Using MACE-MPA-0 as implemented in MACE, we obtain the change in volume per atom and distance to the site's neighbours of 10 point defects in crystals that contain sulfur, shown in the table.

<table>
<tr><th>crystal</th><th>crystal structure</th><th>defect</th><th>change in volume (%)</th><th>mean distance to neighbours (Å)</th></tr>
<tr><td>LaSO</td><td>Cmce</td><td>8.33% Cl</td><td>0.6</td><td>2.9699</td></tr>
<tr><td>BaS2</td><td>C2/c</td><td>6.25% As</td><td>1.0</td><td>2.2131</td></tr>
<tr><td>InPS4</td><td>C2</td><td>Ge-doped, +0.75% biaxial strain in the (100) plane, cell of 30 atoms</td><td>1.1</td><td>2.2198</td></tr>
<tr><td>Cd3SeS2</td><td>P-3m1</td><td>25% Bi</td><td>6.4</td><td>3.1611</td></tr>
<tr><td>EuS</td><td>rock salt</td><td>25% Sb</td><td>11.9</td><td>3.0408</td></tr>
<tr><td>ScTlS2</td><td>P6_3/mmc</td><td>Hg-doped, +1% biaxial strain in the (0001) plane, cell of 32 atoms</td><td>0.5</td><td>2.7194</td></tr>
<tr><td>NbS</td><td>WC type</td><td>5.56% Se</td><td>0.7</td><td>2.5793</td></tr>
<tr><td>CaS</td><td>rock salt</td><td>6.25% Bi</td><td>3.5</td><td>3.0403</td></tr>
<tr><td>ZnS</td><td>zinc blende</td><td>25% N</td><td>−12.6</td><td>1.9978</td></tr>
<tr><td>ZnCdSeS</td><td>Pmm2</td><td>Al-doped, +0.75% biaxial strain in the (100) plane, cell of 32 atoms</td><td>−0.2</td><td>2.3672</td></tr>
</table>

The distance to the site's neighbours ranges from 1.9978 Å for ZnS with 25% N to 3.1611 Å for Cd3SeS2 with 25% Bi. The distance to the site's neighbours mostly increases along with the change in volume per atom: a larger change in volume per atom usually comes with a larger distance to the site's neighbours. BaS2 with 6.25% As departs from this trend: its change in volume per atom is larger than that of Hg-doped ScTlS2 (1.0 % against 0.5 %), yet its distance to the site's neighbours is smaller (2.2131 Å against 2.7194 Å).